For 7 point defects in crystals that contain selenium, the distance to the site's neighbours and substitution energy have been calculated with r2SCAN+D3(BJ), using the unnamed plane-wave code. The results are collected in the table below.

```
crystal     crystal structure                      defect  mean distance to neighbours (Å)  substitution energy (eV)
SnSe2               CdI2 type  Lu-doped, cell of 27 atoms                           2.7845                     −2.71
ZrSn3Se8                 P2/m  In-doped, cell of 36 atoms                           2.7513                      0.32
Ga3InTeSe3               P3m1  Bi-doped, cell of 32 atoms                           2.7279                      1.51
Ga8Se5S3                 P3m1  Sn-doped, cell of 48 atoms                           2.6383                      1.84
TiMoSe2S2                P3m1  Br-doped, cell of 24 atoms                           2.6360                     −0.12
AlSe                   P6_3mc  As-doped, cell of 48 atoms                           2.3907                      1.99
WSe2                 P6_3/mmc   C-doped, cell of 24 atoms                           2.0210                      3.11
```

A larger distance to the site's neighbours is, for the most part, accompanied by a lower substitution energy. The comparison of Bi-doped Ga3InTeSe3 with Br-doped TiMoSe2S2 runs against this tendency. Although the distance to the site's neighbours of Bi-doped Ga3InTeSe3 is larger, at 2.7279 Å compared with 2.6360 Å, its substitution energy of 1.51 eV is higher than the −0.12 eV of Br-doped TiMoSe2S2. The energies listed are for neutral defects, the atoms being exchanged with the pure elements.